Computed Debye temperature and elastic constant C33 for crystals that contain phosphorus

The table lists the Debye temperature and elastic constant C33 of 10 crystals that contain phosphorus, calculated with SevenNet-0 in SevenNet.

```
crystal,structure,elastic Debye temperature (K),C33 (GPa)
NiP2O6,P-31m,698.0,250
Al3P2N,P3m1,495.1,217
MoP,WC type,426.2,441
Ga6BiPO14,R3m,395.1,150
Al4SbAsP2,P-42m,360.8,108
Ga7As2P5,R3m,308.2,121
CaAgP,P-62m,268.0,107
Al3InSb2P2,R3m,256.8,85
Li3LaBiP,P3m1,242.9,77
Pb3BPO3,P6_3/mmc,203.1,72
```

In most cases, the Debye temperature is higher where the elastic constant C33 is higher. Compared with NiP2O6, MoP has a higher elastic constant C33, 441 GPa against 250 GPa, and nevertheless a lower Debye temperature, 426.2 K against 698.0 K.